# Films with (10-10) faces: electron affinity, surface energy and minimum direct gap

Calculated values of the electron affinity, surface energy and minimum direct gap for 12 films with (10-10) faces are collected in the table. The calculations used r2SCAN in GPAW 26.7.0.

| crystal | crystal structure | film | electron affinity (eV) | surface energy (J/m²) | minimum direct gap (eV) |
|---|---|---|---|---|---|
| Mg4PBr5(10-10) | P-62m | 13.6 Å | 2.861 | 0.1 | 3.10 |
| KAgBr2(10-10) | P-3m1 | 7.3 Å | 2.817 | 0.2 | 2.95 |
| CdTe(10-10) | wurtzite | 7.9 Å | 3.767 | 0.2 | 1.79 |
| Cd2SeS(10-10) | P6_3mc | 3.7 Å | 3.771 | 0.3 | 2.04 |
| ZnTe(10-10) | P6_3mc | 11.1 Å | 3.601 | 0.4 | 1.76 |
| InSb(10-10) | wurtzite | 15.9 Å | 4.067 | 0.4 | 0.66 |
| GaSb(10-10) | wurtzite | 7.5 Å | 4.000 | 0.5 | 0.95 |
| AlGaInAs3(10-10) | P6_3mc | 3.5 Å | 3.444 | 0.5 | 1.91 |
| BeS(10-10) | wurtzite | 11.8 Å | 2.680 | 0.6 | 4.62 |
| ZnO(10-10) | wurtzite | 8.5 Å | 4.464 | 1.1 | 1.40 |
| MgO(10-10) | wurtzite | 8.6 Å | 2.148 | 1.5 | 3.67 |
| Sc2InN3(10-10) | P-3m1 | 11.1 Å | 3.281 | 3.0 | 0.51 |

The electron affinity ranges from 2.148 eV for MgO(10-10) to 4.464 eV for ZnO(10-10). A larger minimum direct gap mostly goes with a smaller electron affinity in this table. Compare Cd2SeS(10-10) with Sc2InN3(10-10). The minimum direct gap of Cd2SeS(10-10) is larger (2.04 eV against 0.51 eV), while its electron affinity is larger (3.771 eV against 3.281 eV).